### Films that contain aluminium: minimum direct gap, electron affinity and ionisation energy

We calculated the minimum direct gap, electron affinity and ionisation energy of 17 films that contain aluminium with PBE0@PBE. The runs were done in GPAW. The table shows the results. Relaxation of the structures was done earlier, with r2SCAN.

| crystal | crystal structure | film | minimum direct gap (eV) | electron affinity (eV) | ionisation energy (eV) |
|---|---|---|---|---|---|
| AlN(110) | zinc blende | 12.4 Å | 5.011 | 2.2 | 7.0 |
| YAlO3(11-20) | R-3c | 10.5 Å | 6.538 | 1.7 | 8.2 |
| Al2GaSb2As(010) | Imm2 | 19.1 Å | 1.962 | 3.7 | 5.5 |
| Al2SbAs(11-20) | R3m | 10.5 Å | 2.296 | 3.9 | 5.7 |
| AlGaInAs3(010) | Imm2 | 10.3 Å | 2.352 | 3.6 | 5.7 |
| Al2InN3(110) | Cmc2_1 | 14.7 Å | 3.575 | 3.1 | 6.6 |
| Al2SbP(11-20) | R3m | 16.6 Å | 2.182 | 3.7 | 5.4 |
| Ga3AlN4(010) | Cm | 4.7 Å | 3.389 | 3.3 | 6.7 |
| AlAs(110) | zinc blende | 10.0 Å | 2.621 | 4.0 | 6.1 |
| AlIn2AsP2(010) | Cm | 4.1 Å | 3.351 | 3.0 | 6.3 |
| Al2GaAs3(11-20) | P3m1 | 10.1 Å | 2.435 | 3.9 | 6.0 |
| Al2BAsP2(100) | Imm2 | 9.2 Å | 2.496 | 4.0 | 6.3 |
| AlGaIn2P4(010) | Cm | 10.1 Å | 2.805 | 3.7 | 6.1 |
| Al2InBP4(11-20) | P3m1 | 7.5 Å | 2.759 | 3.3 | 6.0 |
| Al2GaInN4(100) | I-4 | 4.5 Å | 2.539 | 3.0 | 5.5 |
| Al2GaInSbAs3(010) | Cm | 6.2 Å | 1.742 | 4.2 | 5.8 |
| InAlSb2(11-20) | P3m1 | 4.5 Å | 2.733 | 3.2 | 5.9 |

The minimum direct gap is largest for YAlO3(11-20) (6.538 eV) and smallest for Al2GaInSbAs3(010) (1.742 eV). The minimum direct gap and the ionisation energy tend to rise together. A larger minimum direct gap mostly goes with a higher ionisation energy. Al2InBP4(11-20) is an exception. Its minimum direct gap is larger than that of Al2BAsP2(100) (2.759 eV against 2.496 eV). But its ionisation energy is lower: 6.0 eV against 6.3 eV. The mean minimum direct gap is 2.183 eV for the crystals that contain antimony. There are 5 of them. The mean for all other crystals is 3.323 eV.